**Films with (10-10) faces, with calculated surface energy and density of states near the Fermi level**

This table gives the surface energy and density of states near the Fermi level of 7 films with (10-10) faces. The values come from LDA calculations run in GPAW.

```
crystal         crystal structure    film  surface energy (J/m²)  DOS within 0.2 eV of the Fermi level (states/eV per atom)
TaMoN2(10-10)               P-3m1   7.4 Å                    2.5                                                      0.392
TiO(10-10)                  P-62m  15.6 Å                    2.4                                                      0.431
TiWC2(10-10)                 R-3m   5.2 Å                    3.8                                                      0.472
AgAuSn2(10-10)              P-3m1   3.7 Å                    0.7                                                      0.491
LiFeS2(10-10)               P-3m1  11.6 Å                    0.6                                                      0.513
MoP(10-10)              NiAs type   5.5 Å                    1.9                                                      0.703
Ru(10-10)                     hcp   9.3 Å                    3.6                                                      1.248
```

Ru(10-10) has the highest density of states near the Fermi level, with 1.248 states/eV per atom. TaMoN2(10-10) has the lowest, with 0.392 states/eV per atom. In this table, the density of states near the Fermi level does not follow the surface energy in any clear way.